I used GPAW with RPBE to calculate the ionisation energy, minimum direct gap and electron affinity for 8 films that contain aluminium. The table gives the values I obtained. The crystal structures used here had already been relaxed with PBEsol.

| crystal | crystal structure | film | ionisation energy (eV) | minimum direct gap (eV) | electron affinity (eV) |
|---|---|---|---|---|---|
| AlN(11-20) | P6_3/mmc | 6.6 Å | 4.76 | 2.126 | 2.6 |
| Al3GaO6(100) | – | 12 Å, Ga at the surface | 6.98 | 3.957 | 3.1 |
| AlGa3As2P2(010) | Cm | 3.9 Å | 5.29 | 2.136 | 3.4 |
| AlGa2Sb2P(11-20) | P3m1 | 4.2 Å | 5.11 | 1.612 | 3.6 |
| Al5Ga3In2N10(11-20) | – | 8 Å, In at the surface | 5.05 | 1.486 | 3.6 |
| AlSb(110) | – | 9 Å, Sb at the surface | 4.60 | 1.329 | 3.9 |
| AlGa3In2N6(10-10) | P31m | 14.8 Å | 5.27 | 1.344 | 3.9 |
| AlGa2SbP2(11-20) | – | 8 Å, Sb at the surface | 4.95 | 1.276 | 4.0 |

The electron affinity ranges from 2.6 eV for AlN(11-20) to 4.0 eV for AlGa2SbP2(11-20). The minimum direct gap and the electron affinity mostly move in opposite directions: when the minimum direct gap is larger, the electron affinity is usually smaller. An example that breaks the pattern is Al3GaO6(100) compared with AlN(11-20). Its minimum direct gap (3.957 eV) is larger than that of AlN(11-20) (2.126 eV), and still its electron affinity (3.1 eV) is larger than the 2.6 eV of AlN(11-20). If I only take the 3 crystals that contain antimony, the mean electron affinity is 3.8 eV. The other crystals give a mean of 3.3 eV.